**Results for crystals that contain oxygen: band gap and effective hole mass**

Using GPAW 26.7.0 at the RPBE level, we obtain the band gap and effective hole mass of 6 crystals that contain oxygen, listed in the table. Before these calculations, we relax the crystal structures with r2SCAN.

```json
[
  {"crystal": "Hf2TiSiO8", "structure": "I-4m2", "band gap (eV)": 3.794, "hole mass (mₑ)": 5.46},
  {"crystal": "Sr4MgCdSi4O14", "structure": "P-4", "band gap (eV)": 4.207, "hole mass (mₑ)": 2.99},
  {"crystal": "ZrHf2SiO8", "structure": "I-4m2", "band gap (eV)": 4.326, "hole mass (mₑ)": 2.83},
  {"crystal": "Sr2CdSi2O7", "structure": "P-42_1m", "band gap (eV)": 3.712, "hole mass (mₑ)": 2.72},
  {"crystal": "Hf2SiGeO8", "structure": "I-4m2", "band gap (eV)": 5.123, "hole mass (mₑ)": 2.68},
  {"crystal": "In2Pb2O5", "structure": "Ima2", "band gap (eV)": 1.404, "hole mass (mₑ)": 1.28}
]
```

The largest value of the band gap belongs to Hf2SiGeO8 (5.123 eV) and the smallest to In2Pb2O5 (1.404 eV). We find no clear connection between the effective hole mass and the band gap here. The 3 crystals that contain hafnium have a mean band gap of 4.414 eV, and the others have one of 3.108 eV.